### Crystals that contain aluminium and their calculated shear modulus and density

The table below lists the shear modulus and density of 12 crystals that contain aluminium, calculated with PET-OMAD-S in UPET 0.3.1. For clarity, the mean atomic mass is derived from the formula and is not a calculated result.

```
crystal             shear modulus (GPa)  density (g/cm³)  mean atomic mass (u)
AlGaIn4As6 (Cm)                   27.75              5.3                 83.79
ScAl2GaN4 (P2/m)                 153.81              5.0                 28.08
NbAl10W (R-3)                     88.67              4.9                 45.55
CaAl2SiPb (P3m1)                  16.14              4.6                 65.87
Al3Ga2InAs4P2 (P1)                35.43              4.2                 58.07
Al2GaAs3 (Cc)                     36.52              4.2                 58.08
AlGa2InP4 (P-42m)                 38.35              3.9                 50.64
Al4Sb3P (Amm2)                    28.59              3.9                 63.02
AlGaTeS2 (Cc)                     19.83              3.8                 57.69
Al7GaAs6P2 (Imm2)                 37.23              3.6                 48.13
SrMg2AlIn (I4mm)                  14.66              3.5                 55.61
AlGaS3 (C2/m)                     41.75              3.4                 38.58
```

On the whole, the shear modulus runs against the mean atomic mass: where the mean atomic mass is higher, the shear modulus is usually lower. This does not hold for Al4Sb3P and SrMg2AlIn. Although the mean atomic mass of Al4Sb3P is higher (63.02 u compared with 55.61 u), its shear modulus is higher (28.59 GPa compared with 14.66 GPa). At the upper end of the shear modulus values is ScAl2GaN4 with 153.81 GPa. At the lower end is SrMg2AlIn with 14.66 GPa.

As a caveat, the calculations do not demonstrate that all of these crystals can be produced. Some of them have so far been described only on paper.